## The shear modulus, elastic constant C12 and maximum zone-centre phonon frequency without LO shift of crystals of space group P3m1 that contain gold

Set out below are the shear modulus, elastic constant C12 and maximum zone-centre phonon frequency without LO shift of 15 crystals of space group P3m1 that contain gold. Every value was calculated with UPET, using PET-OMAD-S.

```
crystal	shear modulus (GPa)	C12 (GPa)	max. phonon at Γ, no LO shift (cm⁻¹)
InAu2Sb3	5.6	60	168.3
CsAu3IN	6.0	32	513.0
TlAu3IN	6.6	42	500.1
RbAu3IN	7.0	39	514.1
KAu3IN	7.9	41	504.4
Ga3In2AuBi6	10.0	29	171.7
Cu2AuI3	12.2	37	162.1
InCuAu2Sn	14.2	93	167.8
CuAuPdSn2	18.2	104	213.6
Ga3In2AuAs6	19.2	43	253.6
InCuAu2	22.1	102	205.3
InAgAu2	23.3	90	167.2
InAuPdSb	25.0	90	191.3
Cu3Au3Sn5Bi	27.1	71	219.8
Ag9Au5	37.5	111	170.1
```

The extremes of elastic constant C12 are found in Ag9Au5 (111 GPa) and Ga3In2AuBi6 (29 GPa). In most cases, the crystal with the higher shear modulus of a given pair is also the one with the higher elastic constant C12. Compare Ga3In2AuBi6 with InAu2Sb3: the shear modulus is higher for Ga3In2AuBi6 (10.0 GPa, against 5.6 GPa), whereas the elastic constant C12 is lower (29 GPa, against 60 GPa). A steady fall in elastic constant C12 is seen in the series KAu3IN 41 GPa, RbAu3IN 39 GPa, CsAu3IN 32 GPa, where only one element changes, moving down its group. If one separates the 5 crystals that contain iodine from the others, the mean elastic constant C12 is 38 GPa in the first group and 79 GPa in the second.